Densities of states near the Fermi level for a set of crystals that contain niobium

The following table gives calculated values for 12 crystals that contain niobium: the densities of states near the Fermi level, obtained with LDA in VASP. These calculations use structures that had already been relaxed with r2SCAN. The mean atomic mass is not a result of the calculations. It follows directly from the chemical formula.

```
crystal     structure  DOS within 0.2 eV of the Fermi level (states/eV per atom)  mean atomic mass (u)
TiTa2NbC4       I-4m2                                                      0.325                 68.84
HfNb2MoC4        C2/m                                                      0.431                 63.54
Zr3HfNbN5        Imm2                                                      0.363                 61.51
NbWO5            I4mm                                                      0.273                 50.96
Ti4NbN5          R-3m                                                      0.442                 35.44
Ta2NbC3         P-3m1                                                      0.328                 81.81
NbCu6Mo        P4/mmm                                                      0.446                 71.27
Nb4Sn3         I4/mmm                                                      0.657                103.96
TiNb2Ru3       P4/mmm                                                      0.992                 89.48
TaNb3As2P2         Cm                                                      0.174                 83.93
Ta2NbCN2           Pm                                                      0.226                 82.47
Ti3Nb2C2N3       Imm2                                                      0.412                 39.55
```

No crystal in the table has a density of states near the Fermi level above that of TiNb2Ru3, which is 0.992 states/eV per atom, and none has one below that of TaNb3As2P2, which is 0.174 states/eV per atom. The density of states near the Fermi level does not rise or fall with the mean atomic mass in any consistent manner here. Among the crystals, 4 contain tantalum. Their mean density of states near the Fermi level is 0.263 states/eV per atom, while the other crystals have a mean of 0.502 states/eV per atom. Whether every crystal here can be made is not something these calculations answer, and some exist only on paper.